**Elastic constant C12, lattice parameter a and elastic constant C44 for a set of crystals of space group I4/m that contain oxygen**

UPET calculations with PET-OMat-S gave the elastic constant C12, lattice parameter a and elastic constant C44 of the 6 crystals of space group I4/m that contain oxygen in the table.

| crystal | C12 (GPa) | a (Å) | C44 (GPa) |
|---|---|---|---|
| Ba2LaVO6 | 94 | 6.027 | 16.65 |
| Ba2VBiO6 | 93 | 5.980 | 25.26 |
| ZrO2 | 68 | 9.396 | 30.25 |
| Li4MoO4 | 65 | 7.658 | 25.91 |
| Li4WO4 | 63 | 7.708 | 24.40 |
| HfO2 | −24 | 9.326 | 35.12 |

The elastic constant C44 ranges from 16.65 GPa for Ba2LaVO6 to 35.12 GPa for HfO2. Sorting by elastic constant C44 roughly sorts by lattice parameter a as well, with larger lattice parameters a mostly among crystals of higher elastic constant C44. Not every pair fits. Although the elastic constant C44 of Ba2VBiO6 is higher than that of Ba2LaVO6 (25.26 GPa, 16.65 GPa), its lattice parameter a, 5.980 Å, is smaller than the 6.027 Å of Ba2LaVO6.